### Sheets that contain magnesium and their mean nearest-neighbour distance, minimum direct gap and electron affinity

We used VASP 6.6.1 with PBE+D3(BJ) to calculate the mean nearest-neighbour distance, minimum direct gap and electron affinity of 11 sheets that contain magnesium. The table shows the values.

| crystal | form | mean nearest-neighbour distance (Å) | minimum direct gap (eV) | electron affinity (eV) |
|---|---|---|---|---|
| Mg2SnBr6 | single layer | 2.7168 | 3.266 | 3.409 |
| MgIn2Se4 | single layer | 2.5835 | 0.843 | 4.463 |
| MgBr2 | 3 layers | 2.6713 | 4.625 | 2.688 |
| MgZnI4 | single layer | 2.8695 | 2.344 | 4.129 |
| MgZnCl4 | 3 layers | 2.4794 | 4.410 | 3.529 |
| MgCdCl4 | 2 layers | 2.5404 | 4.104 | 3.790 |
| MgCl2 | parallel, Cl over Mg | 2.5025 | 5.961 | 2.255 |
| MgZnBr4 | 2 layers | 2.6409 | 3.532 | 3.636 |
| MgHgI4 | 2 layers | 2.7713 | 1.773 | 4.377 |
| CaMgCl4 | 2 layers | 2.5533 | 5.373 | 2.748 |
| MgCd2Cl6 | 3 layers | 2.5492 | 3.911 | 4.062 |

The largest minimum direct gap in the table is that of MgCl2, 5.961 eV. The smallest is that of MgIn2Se4, 0.843 eV. Where the electron affinity is larger, the minimum direct gap is usually smaller.

An exception is MgCdCl4. Its electron affinity is larger than that of Mg2SnBr6 (3.790 eV against 3.409 eV), but its minimum direct gap is larger: 4.104 eV against 3.266 eV. The 5 crystals that contain chlorine have a mean minimum direct gap of 4.752 eV. The others have a mean of 2.731 eV.